**The surface energy and mean nearest-neighbour distance of films with (11-20) faces**

Calculations with PET-OMat-S in UPET yield the surface energy and mean nearest-neighbour distance of the 12 films with (11-20) faces in the table.

| crystal | crystal structure | film | surface energy (J/m²) | mean nearest-neighbour distance (Å) |
|---|---|---|---|---|
| GaBN2(11-20) | P3m1 | 8.6 Å | 0.4 | 1.6118 |
| Si2GeC(11-20) | R3m | 3.5 Å | 0.5 | 1.9404 |
| ZrHfVN3(11-20) | P3m1 | 9.5 Å | 2.2 | 2.0727 |
| Ge3C(11-20) | R3m | 7.3 Å | 0.5 | 2.1001 |
| ZrWC2(11-20) | P-6m2 | 7.7 Å | 3.0 | 2.1261 |
| GeSn2C(11-20) | R3m | 3.9 Å | 0.4 | 2.2373 |
| Zr2CS(11-20) | P6_3/mmc | 6.8 Å | 2.1 | 2.3176 |
| Al2AsP(11-20) | R3m | 4.0 Å | 0.6 | 2.3513 |
| Co3Ni2Ru(11-20) | P3m1 | 3.8 Å | 2.5 | 2.3695 |
| Al3As2P(11-20) | P3m1 | 8.0 Å | 0.7 | 2.4010 |
| CdS(11-20) | wurtzite | 8.4 Å | 0.3 | 2.5070 |
| CoPt(11-20) | WC type | 5.4 Å | 2.2 | 2.5230 |

In this table, the surface energy and the mean nearest-neighbour distance show no clear connection. In the table, the largest mean nearest-neighbour distance belongs to CoPt(11-20) (2.5230 Å) and the smallest mean nearest-neighbour distance to GaBN2(11-20) (1.6118 Å).